For 10 crystals of space group P-43m that contain tellurium we have calculated the lattice parameter a, maximum zone-centre phonon frequency without LO shift and elastic constant C44 with PET-OMAD-S, using UPET, and the results are collected in the following table.

| crystal | a (Å) | max. phonon at Γ, no LO shift (cm⁻¹) | C44 (GPa) |
|---|---|---|---|
| Li3VTe4 | 6.52 | 371 | 0 |
| SrLi3GaTe4 | 6.52 | 368 | 4 |
| Na3VTe4 | 7.50 | 312 | 0 |
| Na2Zn3Te4 | 6.43 | 273 | 5 |
| Na2Cd3Te4 | 6.71 | 227 | 7 |
| Na2Ca3Te4 | 7.15 | 226 | 4 |
| Zn4TeSe3 | 5.75 | 203 | 37 |
| Cd4TeSe3 | 6.19 | 177 | 20 |
| Cu3SbTe4 | 5.77 | 166 | 17 |
| Hg4TeSe3 | 6.23 | 161 | 21 |

In the series Zn4TeSe3 37 GPa, Cd4TeSe3 20 GPa, Hg4TeSe3 21 GPa, only one element changes, moving down a group of the periodic table, yet the elastic constant C44 neither rises nor falls all the way. The table suggests that the elastic constant C44 generally runs against the maximum zone-centre phonon frequency without LO shift: crystals whose maximum zone-centre phonon frequency without LO shift is higher mostly have an elastic constant C44 that is lower. Looking closely, Zn4TeSe3 and Cu3SbTe4 do not fit the pattern. The maximum zone-centre phonon frequency without LO shift is 203 cm⁻¹ for Zn4TeSe3 and 166 cm⁻¹ for Cu3SbTe4, while the elastic constant C44 is 37 GPa for Zn4TeSe3 and 17 GPa for Cu3SbTe4, so the elastic constant C44 of Zn4TeSe3 is higher. Averaging over the 3 crystals that contain selenium, we obtain an elastic constant C44 of 26 GPa, whereas the rest of the table gives 5 GPa.